Calculations with HSE06 in VASP gave the minimum direct gaps shown here. The table contains 6 crystals that contain tellurium. Before these calculations, all structures were relaxed with PBE+D3(BJ). The column with the mean atomic mass comes from the formula alone.

<table>
<tr><th>crystal</th><th>structure</th><th>minimum direct gap (eV)</th><th>mean atomic mass (u)</th></tr>
<tr><td>Bi2TeSe2</td><td>C2/m</td><td>0.489</td><td>140.7</td></tr>
<tr><td>BiSb3Te6</td><td>R3m</td><td>0.202</td><td>134.0</td></tr>
<tr><td>BiSb3Te4Se2</td><td>R3m</td><td>0.323</td><td>124.3</td></tr>
<tr><td>Cu2BiSbTe4</td><td>P2_1/m</td><td>1.105</td><td>121.0</td></tr>
<tr><td>Ga2TeSe</td><td>P-3m1</td><td>1.147</td><td>86.5</td></tr>
<tr><td>Ga3InTeSe3</td><td>P3m1</td><td>0.603</td><td>86.1</td></tr>
</table>

The minimum direct gap ranges from 0.202 eV for BiSb3Te6 to 1.147 eV for Ga2TeSe. In most cases, the crystal with the higher mean atomic mass has the smaller minimum direct gap. Some pairs break this pattern. Bi2TeSe2 and BiSb3Te6 go against this tendency. Bi2TeSe2 has the higher mean atomic mass of the two (140.7 u against 134.0 u). Yet its minimum direct gap is larger (0.489 eV against 0.202 eV). Ga2TeSe and Ga3InTeSe3 agree closely in mean atomic mass, with 86.5 u and 86.1 u. They differ clearly in minimum direct gap, with 1.147 eV and 0.603 eV.